### Calculated outward shift of the neighbours and maximum shift of a host atom for point defects in crystals that contain nitrogen

Listed here are 11 point defects in crystals that contain nitrogen with their outward shift of the neighbours and maximum shift of a host atom, as calculated with PBEsol in VASP 6.6.1.

```
crystal     crystal structure                                               defect  mean outward shift of neighbours (Å)  max. shift of a host atom (Å)
Si3Ge3N8                   R3  N vacancy (next to 2 Ge and 1 Si), cell of 27 atoms                                -0.102                          0.282
ScAlN2                 P4/mmm                         Al vacancy, cell of 31 atoms                                 0.211                          0.237
Al4InN5                   R3m                         In vacancy, cell of 39 atoms                                 0.025                          0.180
TaNb2N3                  Amm2                         Ta vacancy, cell of 29 atoms                                 0.130                          0.151
Sc4AlInN6                  Cm           Sc vacancy (site 2 of 4), cell of 35 atoms                                 0.123                          0.150
ScN                 rock salt                         Sc vacancy, cell of 31 atoms                                 0.124                          0.124
TiTaWN3                  P3m1                         Ti vacancy, cell of 23 atoms                                 0.070                          0.107
Ta2NbN3                   P-6                         Nb vacancy, cell of 35 atoms                                 0.056                          0.091
Al4Ga3InN8                 Pm    Ga-on-Al antisite (site 1 of 4), cell of 32 atoms                                 0.042                          0.048
HfMoN2                  P-6m2                  Hf-on-Mo antisite, cell of 36 atoms                                 0.041                          0.042
TaNb5N6                  Pmm2            N vacancy (site 1 of 4), cell of 23 atoms                                 0.014                          0.030
```

- The largest outward shift of the neighbours in the table belongs to the Al vacancy in ScAlN2 (0.211 Å), the smallest to the N vacancy in Si3Ge3N8 (-0.102 Å).
- In this table the outward shift of the neighbours and the maximum shift of a host atom show no clear relation.
- Taking only the 3 crystals that contain scandium, I get a mean outward shift of the neighbours of 0.153 Å. For the rest the mean is 0.035 Å.